## Computed effective electron mass, band gap and effective hole mass for a set of crystals of four elements

The table below lists the effective electron mass, band gap and effective hole mass of 8 crystals of four elements, as calculated with PBE in SIESTA. The geometries entering the workflow had already been relaxed using PBEsol, not the method of the property calculations. The mean atomic mass is not a calculated result. It follows directly from the chemical formula.

```json
[
  {"crystal": "ScGaIn2O6", "structure": "R3", "electron mass (mₑ)": 0.3, "band gap (eV)": 2.388, "hole mass (mₑ)": 2.041, "mean atomic mass (u)": 44.0},
  {"crystal": "Hf2Si3GeN8", "structure": "Cm", "electron mass (mₑ)": 0.4, "band gap (eV)": 1.750, "hole mass (mₑ)": 0.965, "mean atomic mass (u)": 44.7},
  {"crystal": "LuTaSi2O8", "structure": "I-4m2", "electron mass (mₑ)": 1.8, "band gap (eV)": 3.506, "hole mass (mₑ)": 3.687, "mean atomic mass (u)": 45.0},
  {"crystal": "Mg5TeSe2S2", "structure": "I4mm", "electron mass (mₑ)": 0.4, "band gap (eV)": 1.296, "hole mass (mₑ)": 0.467, "mean atomic mass (u)": 47.1},
  {"crystal": "LuGa2InO6", "structure": "P-3m1", "electron mass (mₑ)": 0.3, "band gap (eV)": 1.745, "hole mass (mₑ)": 2.432, "mean atomic mass (u)": 52.5},
  {"crystal": "Zr2SnPbO8", "structure": "Cmm2", "electron mass (mₑ)": 0.4, "band gap (eV)": 1.299, "hole mass (mₑ)": 1.813, "mean atomic mass (u)": 53.0},
  {"crystal": "LaMg2TaN4", "structure": "I-4m2", "electron mass (mₑ)": 0.2, "band gap (eV)": 0.366, "hole mass (mₑ)": 0.562, "mean atomic mass (u)": 53.1},
  {"crystal": "LaTaPb2O6", "structure": "C2/m", "electron mass (mₑ)": 0.4, "band gap (eV)": 1.871, "hole mass (mₑ)": 0.838, "mean atomic mass (u)": 83.0}
]
```

- For most pairs of crystals in the table, the one whose effective hole mass is larger also has the larger band gap.
- A counterexample appears with LuGa2InO6 and LaTaPb2O6: with 2.432 mₑ against 0.838 mₑ, LuGa2InO6 has the larger effective hole mass, and still its band gap is smaller, at 1.745 eV compared with 1.871 eV.
- Looking at the band gap column, LuTaSi2O8 stands at the top with 3.506 eV, whereas LaMg2TaN4, at 0.366 eV, has the smallest band gap of the table.